Point defects in crystals that contain tellurium: maximum atomic spin moment and gap between filled and empty levels

I ran PBE calculations in VASP 6.6.1 for 8 point defects in crystals that contain tellurium. The table gives their maximum atomic spin moment and gap between filled and empty levels.

<table>
<tr><th>crystal</th><th>crystal structure</th><th>defect</th><th>max. spin moment of an atom (μB)</th><th>gap between filled and empty levels (eV)</th></tr>
<tr><td>ZnCdTe2</td><td>R3m</td><td>25% Mn</td><td>4.2</td><td>0.569</td></tr>
<tr><td>GaTe</td><td>–</td><td>Te-on-Ga antisite (site 3 of 3), sheet, cell of 36 atoms</td><td>0.2</td><td>0.330</td></tr>
<tr><td>Cs2Na2TeS</td><td>P4mm</td><td>Sb-doped, cell of 24 atoms</td><td>0.3</td><td>0.089</td></tr>
<tr><td>TeO2</td><td>P4_32_12</td><td>P-doped, cell of 24 atoms</td><td>0.3</td><td>0.064</td></tr>
<tr><td>PtTe2</td><td>–</td><td>Bi-doped, sheet, cell of 36 atoms</td><td>0.1</td><td>0.052</td></tr>
<tr><td>HgWTeO6</td><td>P-42_1m</td><td>V-doped, cell of 36 atoms</td><td>0.7</td><td>0.018</td></tr>
<tr><td>CsKTeCl6</td><td>F-43m</td><td>Cs vacancy, cell of 35 atoms</td><td>0.0</td><td>0.000</td></tr>
<tr><td>CaTe</td><td>rock salt</td><td>Ca interstitial, cell of 33 atoms</td><td>0.0</td><td>0.000</td></tr>
</table>

Crystals with a larger gap between filled and empty levels mostly have a larger maximum atomic spin moment as well. It is a tendency, not a strict rule. Compare the Te-on-Ga antisite in GaTe with V-doped HgWTeO6. The Te-on-Ga antisite in GaTe has the larger gap between filled and empty levels of the two, 0.330 eV against 0.018 eV. Its maximum atomic spin moment is still smaller, 0.2 μB against 0.7 μB.